### Change in volume per atom, distance to the site's neighbours and substitution energy for lead-doped crystals that contain tellurium

10 lead-doped crystals that contain tellurium, each with its change in volume per atom, distance to the site's neighbours and substitution energy. The numbers come from my PET-OMat-S+D3(BJ) calculations in UPET.

```
crystal      crystal structure                                                                defect  change in volume (%)  mean distance to neighbours (Å)  substitution energy (eV)
Sb2Te3                    R-3m    Pb-doped, −1% biaxial strain in the (0001) plane, cell of 35 atoms                   0.2                             3.16                     -0.45
Sb2Te2Se                  R-3m                                            Pb-doped, cell of 35 atoms                  -0.3                             3.09                     -0.44
BiSb3Te3Se3                 P1                                            Pb-doped, cell of 30 atoms                  -0.1                             3.14                     -0.43
SbAs3Te6                P2_1/m                                            Pb-doped, cell of 40 atoms                   0.5                             3.12                     -0.27
Bi3SbTe6                    Cm                                            Pb-doped, cell of 30 atoms                  -0.4                             3.20                     -0.12
BiSbTe2Se                   Cm                                            Pb-doped, cell of 30 atoms                  -0.5                             3.14                     -0.11
InTe                  P6_3/mmc  Pb-doped, −1.2% biaxial strain in the (0001) plane, cell of 32 atoms                   0.4                             2.96                      0.88
Ga3InTe4                  P3m1                                            Pb-doped, cell of 32 atoms                   1.7                             2.94                      0.93
In3AgP2Te2               P-4m2                                            Pb-doped, cell of 32 atoms                   1.2                             2.84                      1.12
Al2CdTe4                   I-4                                            Pb-doped, cell of 35 atoms                   2.1                             3.01                      1.29
```

Pb-doped Al2CdTe4 has the largest change in volume per atom in the table, 2.1 %. Pb-doped BiSbTe2Se has the smallest, -0.5 %. Where the distance to the site's neighbours is larger, the change in volume per atom is mostly smaller. Pb-doped Sb2Te3 and Pb-doped Sb2Te2Se go against this. Pb-doped Sb2Te3 has the larger distance to the site's neighbours (3.16 Å against 3.09 Å), yet its change in volume per atom is larger: 0.2 % against -0.3 %. The defects are neutral, and their energies are for atoms exchanged with the pure elements.